The table lists the work function and density of states near the Fermi level of 18 films with (110) faces. All values were calculated with PBE in GPAW. The crystal structures were relaxed beforehand with PBEsol.

| crystal | crystal structure | film | work function (eV) | DOS within 0.2 eV of the Fermi level (states/eV per atom) |
|---|---|---|---|---|
| LaC2(110) | I4/mmm | 13.8 Å | 2.40 | 0.315 |
| LaMgAg2(110) | Heusler | 10.1 Å | 2.74 | 0.790 |
| Co(110) | fcc | 4.9 Å | 3.40 | 1.185 |
| PbBi(110) | P4/mmm | 9.8 Å | 3.52 | 0.589 |
| Li2GaIr(110) | F-43m | 6.3 Å | 3.70 | 0.234 |
| ScNbGa2(110) | P4/mmm | 10.2 Å | 3.71 | 0.720 |
| LiMg2Pt(110) | Heusler | 6.8 Å | 3.84 | 0.448 |
| HfCu(110) | CsCl type | 9.0 Å | 3.88 | 1.174 |
| NbC(110) | – | 13 Å, Nb at the surface | 3.89 | 0.448 |
| FeCoB(110) | Fmmm | 3.6 Å | 4.04 | 0.819 |
| InAg(110) | – | 10 Å, Ag at the surface | 4.17 | 0.329 |
| Rh(110) | fcc | 4.0 Å | 4.38 | 2.119 |
| HfCo2Sn(110) | – | 9 Å, Sn at the surface | 4.48 | 0.719 |
| HfOs(110) | CsCl type | 6.8 Å | 4.54 | 0.840 |
| InAu(110) | – | 10 Å, Au at the surface | 4.63 | 0.333 |
| Ru2SiGe(110) | P4/mmm | 6.3 Å | 4.79 | 0.581 |
| WMoSi4(110) | Cmme | 5.9 Å | 4.82 | 0.535 |
| Pt(110) | fcc | 9.7 Å | 5.25 | 1.802 |

The density of states near the Fermi level ranges from 0.234 states/eV per atom for Li2GaIr(110) to 2.119 states/eV per atom for Rh(110). Sort the crystals by work function. The density of states near the Fermi level then rises and falls without a clear trend.